This table collects the maximum atomic spin moment and degree of spin polarisation near the Fermi level of 12 crystals that contain titanium. The values come from r2SCAN+rVV10 calculations carried out in VASP 6.6.1. Relaxation of the structures was done separately, with r2SCAN, before the present calculations. Unlike the other columns, the mean atomic mass requires no calculation, only the formula.

| crystal | max. spin moment of an atom (μB) | degree of spin polarisation (%) | mean atomic mass (u) |
|---|---|---|---|
| LaTiAl2O6 (P4/mmm) | 1.06 | 100.0 | 33.67 |
| Sr2TiCrO6 (Fm-3m) | 2.04 | 100.0 | 37.11 |
| LaSc2TiO6 (R3) | 0.78 | 100.0 | 37.27 |
| Y3TiO6 (P-62m) | 0.68 | 80.6 | 41.06 |
| Sr2TiRuO6 (I4/m) | 1.46 | 100.0 | 42.02 |
| TiTaO4 (Cmmm) | 0.60 | 73.3 | 48.80 |
| HfTiCrN3 (Imm2) | 2.81 | 25.4 | 53.40 |
| HfTiTaO6 (Imm2) | 0.86 | 99.6 | 55.92 |
| Ti2Nb2Cu5Ag (P4mm) | 0.34 | 2.8 | 70.71 |
| Ti2Cu5AgMo2 (P4mm) | 0.33 | 4.0 | 71.32 |
| Ti2Ta2Cu5Ag (P4mm) | 0.35 | 5.4 | 88.32 |
| Ti2Cu5AgW2 (P4mm) | 0.32 | 9.0 | 88.90 |

Crystals with a higher mean atomic mass tend to have a lower degree of spin polarisation near the Fermi level. Compare Ti2Cu5AgW2 and Ti2Nb2Cu5Ag. The mean atomic mass is higher for Ti2Cu5AgW2 (88.90 u) than for Ti2Nb2Cu5Ag (70.71 u), while the degree of spin polarisation near the Fermi level is higher for Ti2Cu5AgW2 (9.0 %) than for Ti2Nb2Cu5Ag (2.8 %). Dividing the table by whether the crystals contain oxygen gives 7 crystals with a mean degree of spin polarisation near the Fermi level of 93.4 % and a remainder with a mean of 9.3 %.

It should be kept in mind that such calculations do not establish whether these crystals can all be made. Some exist only on paper.